Computed mean nearest-neighbour distance and density for crystals of space group Pm

We ran PBEsol calculations in VASP for 18 crystals of space group Pm. The table shows the resulting mean nearest-neighbour distance and density. The mean atomic mass is not a calculated result. It follows from the formula.

| crystal | mean nearest-neighbour distance (Å) | mean atomic mass (u) | density (g/cm³) |
|---|---|---|---|
| TiSiGeN4 | 1.7978 | 29 | 3.993 |
| HfSiGeN4 | 1.8214 | 48 | 6.271 |
| Mg3CdO4 | 1.9929 | 31 | 4.011 |
| ScZn2GaIn2O8 | 1.9973 | 43 | 5.895 |
| LiNbBi2O6 | 2.0173 | 61 | 6.348 |
| VNi2Ir3SiGe2 | 2.3618 | 102 | 12.694 |
| AlGaAsP | 2.3921 | 51 | 3.911 |
| Ti3NiSi4 | 2.4270 | 39 | 4.751 |
| ZrPt3Si4 | 2.4732 | 99 | 10.281 |
| ZrNiPt2Ge4 | 2.4759 | 104 | 10.469 |
| Mg3CdSe2S2 | 2.4963 | 51 | 3.408 |
| Ga3InSb3P | 2.5371 | 90 | 5.385 |
| Al2GaIn3Sb3As3 | 2.5703 | 88 | 5.135 |
| NiCu5Sn2 | 2.5778 | 77 | 9.410 |
| ZrHfTi2Se8 | 2.6030 | 83 | 6.538 |
| TaGe | 2.6713 | 127 | 12.093 |
| MgZnGe2Te6 | 2.7721 | 100 | 5.916 |
| BaNa4SrCd2Sb4 | 3.0953 | 86 | 4.797 |

The highest density is found for VNi2Ir3SiGe2 (12.694 g/cm³), the lowest density for Mg3CdSe2S2 (3.408 g/cm³). In most cases, the crystal with the higher mean atomic mass also has the higher density. The trend fails for BaNa4SrCd2Sb4 and HfSiGeN4. BaNa4SrCd2Sb4 has the higher mean atomic mass of the two, 86 u against 48 u. Still, its density is lower, at 4.797 g/cm³ against 6.271 g/cm³. BaNa4SrCd2Sb4 has heavier atoms but is less dense than HfSiGeN4. The reason is that its atoms take up more room: 29.68 Å³ per atom against 12.68 Å³. Density is mean atomic mass over volume per atom. A further case is Ga3InSb3P against LiNbBi2O6. With 90 u, Ga3InSb3P's mean atomic mass is higher than the 61 u of LiNbBi2O6. Even so, Ga3InSb3P's density of 5.385 g/cm³ is lower than the 6.348 g/cm³ of LiNbBi2O6. The volume per atom of Ga3InSb3P is 27.76 Å³, and that of LiNbBi2O6 is 16.06 Å³. This is why Ga3InSb3P is less dense despite its heavier atoms. Density is mean atomic mass divided by volume per atom. Compare VNi2Ir3SiGe2 and MgZnGe2Te6. Their mean atomic mass is almost the same, 102 u and 100 u, but the density differs: 12.694 g/cm³ against 5.916 g/cm³. The mean density is 9.331 g/cm³ for the 4 crystals that contain nickel and 5.999 g/cm³ for the rest.